Crystals of space group P4/nmm that contain bismuth: formation energy, lattice parameter a and density

Here we have 12 crystals of space group P4/nmm that contain bismuth, and for each one the formation energy, lattice parameter a and density were calculated with PET-OMat-S, using UPET.

| crystal | formation energy (eV/atom) | a (Å) | density (g/cm³) |
|---|---|---|---|
| ThBiTe | -0.90 | 4.536 | 10.0 |
| ZrInCuBi | -0.11 | 4.244 | 9.3 |
| Na2YBiSb | -0.24 | 4.837 | 5.2 |
| ThBi2 | -0.50 | 4.534 | 11.1 |
| Na2ScBiSb | -0.14 | 4.322 | 4.5 |
| Na2LaBiSb | -0.43 | 4.930 | 5.5 |
| MgCuBi | -0.04 | 4.469 | 7.6 |
| Na2NdBiSb | -0.34 | 4.886 | 5.7 |
| LiLaBi2 | -0.74 | 4.562 | 8.1 |
| MgAuBi | -0.20 | 4.753 | 9.6 |
| LiCdBi | -0.21 | 4.480 | 7.5 |
| InBi | 0.02 | 4.891 | 8.6 |

As far as this table goes, the lattice parameter a and the formation energy have no clear connection. The series Na2ScBiSb 4.322 Å, Na2YBiSb 4.837 Å, Na2LaBiSb 4.930 Å swaps a single element for the next one down its group, and the lattice parameter a goes up each time. If you run down the column, Na2LaBiSb has the largest lattice parameter a at 4.930 Å, and ZrInCuBi has the smallest at 4.244 Å.